Results for crystals of three elements, maximum zone-centre phonon frequency without LO shift and minimum optical phonon frequency

Below are 11 crystals of three elements with their maximum zone-centre phonon frequency without LO shift and minimum optical phonon frequency. The values were calculated with r2SCAN, using the unnamed plane-wave code.

| crystal | structure | max. phonon at Γ, no LO shift (cm⁻¹) | min. optical phonon at Γ (cm⁻¹) |
|---|---|---|---|
| Sn5PbTe6 | C2/m | 118 | -45 |
| KNi2Se2 | I4/mmm | 226 | -28 |
| Ga8As7P | P3m1 | 367 | 32 |
| GaBSb2 | C2/m | 227 | 72 |
| Si5Ge6Sn | C2 | 409 | 82 |
| TaNbMo2 | Cmmm | 233 | 91 |
| In3BN4 | P-43m | 689 | 124 |
| LuPtSb | half-Heusler | 147 | 135 |
| TiAl2Co | Heusler | 367 | 164 |
| WMoB | P3m1 | 692 | 176 |
| SiGeO4 | P2_1/c | 800 | 179 |

As a tendency, a higher minimum optical phonon frequency goes with a higher maximum zone-centre phonon frequency without LO shift. Not every pair follows the tendency. LuPtSb has a higher minimum optical phonon frequency than Ga8As7P (135 cm⁻¹ against 32 cm⁻¹), yet its maximum zone-centre phonon frequency without LO shift of 147 cm⁻¹ is lower than the 367 cm⁻¹ of Ga8As7P. The minimum optical phonon frequency ranges from -45 cm⁻¹ for Sn5PbTe6 to 179 cm⁻¹ for SiGeO4. One point on the phonon frequencies: the negative values are imaginary frequencies, which means this form of the structure is not stable.